All entries in the table come from PET-OMAD-S calculations in UPET and give the minimum optical phonon frequency, maximum zone-centre phonon frequency without LO shift and lattice parameter a of 15 crystals of space group P-3m1 that contain nitrogen.

```json
[
  {"crystal": "WMo3N4", "min. optical phonon at Γ (cm⁻¹)": 97.2, "max. phonon at Γ, no LO shift (cm⁻¹)": 619, "a (Å)": 2.83},
  {"crystal": "ZrMo3N4", "min. optical phonon at Γ (cm⁻¹)": 125.0, "max. phonon at Γ, no LO shift (cm⁻¹)": 964, "a (Å)": 2.88},
  {"crystal": "Ti8Mo4CN3", "min. optical phonon at Γ (cm⁻¹)": -67.2, "max. phonon at Γ, no LO shift (cm⁻¹)": 655, "a (Å)": 2.90},
  {"crystal": "ZrMoN2", "min. optical phonon at Γ (cm⁻¹)": 146.0, "max. phonon at Γ, no LO shift (cm⁻¹)": 840, "a (Å)": 2.93},
  {"crystal": "ScAlN2", "min. optical phonon at Γ (cm⁻¹)": 121.7, "max. phonon at Γ, no LO shift (cm⁻¹)": 738, "a (Å)": 3.02},
  {"crystal": "TiNb2N3", "min. optical phonon at Γ (cm⁻¹)": 128.4, "max. phonon at Γ, no LO shift (cm⁻¹)": 592, "a (Å)": 3.03},
  {"crystal": "HfMo2N3", "min. optical phonon at Γ (cm⁻¹)": 119.2, "max. phonon at Γ, no LO shift (cm⁻¹)": 605, "a (Å)": 3.08},
  {"crystal": "AlIn2N3", "min. optical phonon at Γ (cm⁻¹)": 114.0, "max. phonon at Γ, no LO shift (cm⁻¹)": 591, "a (Å)": 3.14},
  {"crystal": "Zr2VN3", "min. optical phonon at Γ (cm⁻¹)": 149.7, "max. phonon at Γ, no LO shift (cm⁻¹)": 571, "a (Å)": 3.15},
  {"crystal": "Zr8Mo4CN3", "min. optical phonon at Γ (cm⁻¹)": -73.9, "max. phonon at Γ, no LO shift (cm⁻¹)": 549, "a (Å)": 3.16},
  {"crystal": "Hf2TaC2N", "min. optical phonon at Γ (cm⁻¹)": 109.3, "max. phonon at Γ, no LO shift (cm⁻¹)": 665, "a (Å)": 3.20},
  {"crystal": "LaSc2N3", "min. optical phonon at Γ (cm⁻¹)": 48.7, "max. phonon at Γ, no LO shift (cm⁻¹)": 591, "a (Å)": 3.30},
  {"crystal": "YScInN3", "min. optical phonon at Γ (cm⁻¹)": 73.0, "max. phonon at Γ, no LO shift (cm⁻¹)": 601, "a (Å)": 3.32},
  {"crystal": "CaZn2N2", "min. optical phonon at Γ (cm⁻¹)": 151.9, "max. phonon at Γ, no LO shift (cm⁻¹)": 463, "a (Å)": 3.42},
  {"crystal": "Zn2PbN2", "min. optical phonon at Γ (cm⁻¹)": -88.2, "max. phonon at Γ, no LO shift (cm⁻¹)": 393, "a (Å)": 3.47}
]
```

Values of lattice parameter a range from 2.83 Å for WMo3N4 to 3.47 Å for Zn2PbN2. In most cases, the higher the maximum zone-centre phonon frequency without LO shift, the smaller the lattice parameter a.

Compared with TiNb2N3, Hf2TaC2N has a higher maximum zone-centre phonon frequency without LO shift (665 cm⁻¹ versus 592 cm⁻¹) and yet a larger lattice parameter a (3.20 Å versus 3.03 Å). A mean lattice parameter a of 2.96 Å holds for the 6 crystals that contain molybdenum, compared with 3.23 Å for the remaining ones. Negative entries in the phonon table denote imaginary frequencies. Such modes indicate that the structure is not stable in this form.